We used VASP with PBEsol to calculate the band gap and mean nearest-neighbour distance of 11 crystals of space group C2, and the table summarizes what came out.

| crystal | band gap (eV) | mean nearest-neighbour distance (Å) |
|---|---|---|
| CsRbGeI3Br3 | 0.0 | 2.866 |
| SbAs | 0.0 | 2.650 |
| Ge4Sn5PbC2 | 0.0 | 2.456 |
| Al3Cu2Ag | 0.0 | 2.634 |
| ZrTiSi2Ge2 | 0.0 | 2.630 |
| Ta3Nb2VAs3P3 | 0.0 | 2.505 |
| Ni4WMo3Se16 | 0.0 | 2.391 |
| YSc4Al4GaN10 | 0.9 | 2.093 |
| Al3Ga2P5 | 1.5 | 2.361 |
| YAlN2 | 1.9 | 1.958 |
| HfWO5 | 2.4 | 1.896 |

Across the table, the mean nearest-neighbour distance ranges from 1.896 Å for HfWO5 to 2.866 Å for CsRbGeI3Br3. As a rule, though not in every case, the crystals with a larger mean nearest-neighbour distance are those with a smaller band gap. A counterexample is Al3Ga2P5, whose mean nearest-neighbour distance (2.361 Å) is larger than that of YSc4Al4GaN10 (2.093 Å) but whose band gap (1.5 eV) is larger than the value for YSc4Al4GaN10 (0.9 eV).